### Crystals of four elements: effective hole mass and band gap

This table covers 6 crystals of four elements. Their effective hole mass and band gap were calculated in VASP 6.6.1 at the r2SCAN+SOC level. Structural relaxation was done separately, with r2SCAN.

```
crystal             hole mass (mₑ)  band gap (eV)
LiLuRhSb (F-43m)              0.24           0.78
AlGaSbP (Cm)                  0.26           0.50
LiYRhSb (F-43m)               0.26           0.88
LiScRhSb (F-43m)              0.33           1.01
TaAlPb2O6 (P4/mmm)            0.49           1.82
TiMnAlPt (F-43m)              0.57           0.49
```

Comparing band gap with effective hole mass across the table reveals no clear pattern. The largest band gap in the table belongs to TaAlPb2O6 (1.82 eV), the smallest to TiMnAlPt (0.49 eV).